Crystals that contain manganese: calculated formation energy and volume per atom

The table lists 10 crystals that contain manganese with their formation energy and volume per atom, calculated with PBE in VASP 6.6.1.

| crystal | structure | formation energy (eV/atom) | volume per atom (Å³) |
|---|---|---|---|
| Mn3BiSb | R-3m | 0.216 | 18.64 |
| La2ErMn8C6 | Fmmm | −0.104 | 11.56 |
| HoMn9Ge2 | I4_1/amd | −0.029 | 13.04 |
| MnAl5Cu4 | Imma | −0.167 | 13.46 |
| Lu6Mn15Fe8 | Fm-3m | −0.061 | 14.02 |
| Mn2CuSi2 | Pmma | −0.240 | 12.74 |
| MnFe2Ni3Pd2 | Pmm2 | −0.049 | 12.79 |
| Mn4Al13P4 | F-43m | −0.238 | 14.73 |
| TaMn2Co2Ir | Pmma | −0.081 | 13.21 |
| Ho3Mn4Ge6 | I4/mmm | −0.462 | 18.04 |

The volume per atom and the formation energy vary here without a clear connection. Of all entries, Mn3BiSb has the highest formation energy (0.216 eV/atom) and Ho3Mn4Ge6 has the lowest (−0.462 eV/atom). Some of the crystals here exist only on paper. Calculations of this type do not decide whether they can be made.